**Calculated net spin moment per atom, band gap on the k-point mesh and volume per atom of crystals that contain lanthanum**

The table lists the net spin moment per atom, band gap on the k-point mesh and volume per atom of 8 crystals that contain lanthanum, calculated with PBE+U in VASP 6.6.1. Gaps under 0.1 eV are given as zero. The mean atomic mass is not a result of the calculations but follows directly from the formula.

| crystal | net moment per atom (μB) | gap on the k-point mesh (eV) | volume per atom (Å³) | mean atomic mass (u) |
|---|---|---|---|---|
| La3Gd2Ir2 (C2/c) | 2.19 | 0.00 | 29.54 | 159 |
| LaEuAu7 (R-3m) | 0.81 | 0.00 | 22.17 | 186 |
| SrLa2MnO5 (I4/mcm) | 0.00 | 2.73 | 15.56 | 56 |
| NaLa4FeO8 (Cmmm) | 0.00 | 1.63 | 14.38 | 54 |
| Sr2LaNi3O7 (Pmm2) | 0.39 | 0.00 | 13.64 | 46 |
| Ba2La2V4O11 (Cmmm) | 0.00 | 0.83 | 13.58 | 49 |
| La4Cr2Os4O19 (I222) | 0.00 | 0.00 | 12.89 | 59 |
| LaMnSi2O7 (Cmme) | 0.00 | 1.61 | 11.86 | 33 |

In most cases, where the net spin moment per atom is larger, the band gap on the k-point mesh is smaller.